For 9 point defects in crystals that contain silicon, the gap between filled and empty levels and maximum atomic spin moment were calculated with PW91, using SIESTA 5.4.2, and are given in the following table. All calculations use structures relaxed beforehand with PBEsol.

<table>
<tr><th>crystal</th><th>crystal structure</th><th>defect</th><th>gap between filled and empty levels (eV)</th><th>max. spin moment of an atom (μB)</th></tr>
<tr><td>TiSi3O8</td><td>Immm</td><td>N-doped, cell of 36 atoms</td><td>0.9</td><td>0.760</td></tr>
<tr><td>SiO2</td><td>Ima2</td><td>12.5% N</td><td>0.8</td><td>0.706</td></tr>
<tr><td>LiSiBO4</td><td>I-4</td><td>Si vacancy, cell of 34 atoms</td><td>0.5</td><td>0.822</td></tr>
<tr><td>Si3N4</td><td>P31c</td><td>middle pair of C dopants, cell of 28 atoms</td><td>0.4</td><td>0.586</td></tr>
<tr><td>Ge2SiN4</td><td>Cc</td><td>N interstitial, cell of 29 atoms</td><td>0.3</td><td>0.389</td></tr>
<tr><td>Si3Ge3N8</td><td>Pm</td><td>12.5% O</td><td>0.2</td><td>0.449</td></tr>
<tr><td>ZrHfSi2O8</td><td>I-4</td><td>Cl-doped, cell of 24 atoms</td><td>0.1</td><td>0.542</td></tr>
<tr><td>SiGe2Sn3N8</td><td>Pm</td><td>12.5% C</td><td>0.0</td><td>0.567</td></tr>
<tr><td>Si2GeSnO8</td><td>Cmmm</td><td>Bi-doped, cell of 48 atoms</td><td>0.0</td><td>0.185</td></tr>
</table>

Of the crystals listed, 4 contain germanium. Their mean gap between filled and empty levels is 0.1 eV, while that of the others is 0.5 eV. The maximum atomic spin moment and the gap between filled and empty levels tend to rise together across the table. An exception is SiGe2Sn3N8 with 12.5% C compared with the N interstitial in Ge2SiN4. Although SiGe2Sn3N8 with 12.5% C has the larger maximum atomic spin moment, 0.567 μB against 0.389 μB, its gap between filled and empty levels of 0.0 eV is smaller than the 0.3 eV of the N interstitial in Ge2SiN4.